For 13 crystals of space group I4_1/amd that contain oxygen we calculated the density and volume per atom with SevenNet-l3i5 in SevenNet 0.13.0, and the table collects those values.

```
crystal  density (g/cm³)  volume per atom (Å³)
ScAsO4             4.237                12.009
ZnHgO2             9.727                12.717
SrCu2O2            5.446                15.044
LiInO2             5.595                11.408
SnO2               5.870                14.212
PdO2               6.111                12.537
BaCu2O2            5.783                17.024
CaCu2O2            4.902                13.495
CeSiO4             4.935                13.023
LuPO4              6.444                11.593
IrO2               9.856                12.592
ZrSiO4             4.480                11.323
LaPO4              4.622                14.005
```

Among these crystals, IrO2 has the highest density, 9.856 g/cm³, while ScAsO4 has the lowest, 4.237 g/cm³. Knowing the density of a crystal in this table doesn't really tell you much about its volume per atom. Density is the mean atomic mass divided by the volume per atom. With the mass in u and the volume in Å³, multiplying by 1.6605 gives g/cm³. Take CaCu2O2 4.902 g/cm³, SrCu2O2 5.446 g/cm³, BaCu2O2 5.783 g/cm³. Only one element changes, down the group, and the density climbs step by step.